This table holds distance to the site's neighbours and substitution energy for 11 point defects in crystals that contain tungsten. The values come from PBE+D3(BJ) calculations run in VASP 6.6.1.

```
crystal      crystal structure                                                                defect  mean distance to neighbours (Å)  substitution energy (eV)
WMoTeS3                   P3m1                                            Bi-doped, cell of 24 atoms                            2.913                       1.2
WMoSe4                   P-6m2  Nb-doped, −1.2% biaxial strain in the (0001) plane, cell of 24 atoms                            2.551                      -0.3
WMo3Se8                   Pmm2                                            Bi-doped, cell of 24 atoms                            2.763                       5.2
WSe2                  P6_3/mmc                                             S-doped, cell of 24 atoms                            2.411                      -0.6
TaWSeS3                   P3m1                                            As-doped, cell of 24 atoms                            2.565                       1.6
NbWSe4                   P-6m2                                            In-doped, cell of 24 atoms                            2.702                       3.7
NbW2MoS8                  P3m1                                            Bi-doped, cell of 36 atoms                            2.701                       5.3
WMo3Se4S4                 P3m1                                            Sb-doped, cell of 36 atoms                            2.711                       4.7
Nb2W2Te3Se5               P3m1                                             I-doped, cell of 36 atoms                            2.763                       0.5
W3MoSe2S6                   Pm                                             P-doped, cell of 24 atoms                            2.423                       1.6
WMoS4                    P-6m2    Fe-doped, +2% biaxial strain in the (0001) plane, cell of 24 atoms                            2.343                       2.8
```

The distances to the site's neighbours do not follow the substitution energies in any recognisable pattern. Bi-doped NbW2MoS8 tops the table in substitution energy with 5.3 eV, while S-doped WSe2 comes last with -0.6 eV. Here the defects carry no charge, and their energies refer to exchange of atoms with the pure elements.